# Density, band gap and effective electron mass across crystals that contain sulfur

Values for density, band gap and effective electron mass of 11 crystals that contain sulfur come from PBE+D3(BJ) calculations run in SIESTA.

```
crystal	structure	density (g/cm³)	band gap (eV)	electron mass (mₑ)
Ag2Bi2SO3	Imm2	8.099	0.32	0.33
Zn6Te4SeS	C222	5.323	1.16	0.10
Zn5Cd2HgS8	Pm	4.902	1.46	0.16
ZnIn2S4	spinel	4.642	1.36	0.12
Zn5Cd3S8	Pm	4.483	1.85	0.17
Zn5CdS6	P3m1	4.348	1.87	0.18
MgZnCdS2O	Cmc2_1	4.245	1.34	0.19
Ba3ZnP2S	P4/mmm	4.156	0.43	0.39
Al4Te2SeS	P3m1	3.690	0.86	0.43
MgZnCdS3	Cmc2_1	3.648	2.14	0.20
SrLi2SnS4	I-42m	3.306	2.29	0.73
```

The density and the effective electron mass tend to move in opposite directions: higher density, smaller effective electron mass. One exception is Ag2Bi2SO3. Its density is higher than that of Zn5Cd3S8 (8.099 g/cm³ vs 4.483 g/cm³), but its effective electron mass is larger (0.33 mₑ vs 0.17 mₑ). The highest density belongs to Ag2Bi2SO3 (8.099 g/cm³) and the lowest to SrLi2SnS4 (3.306 g/cm³).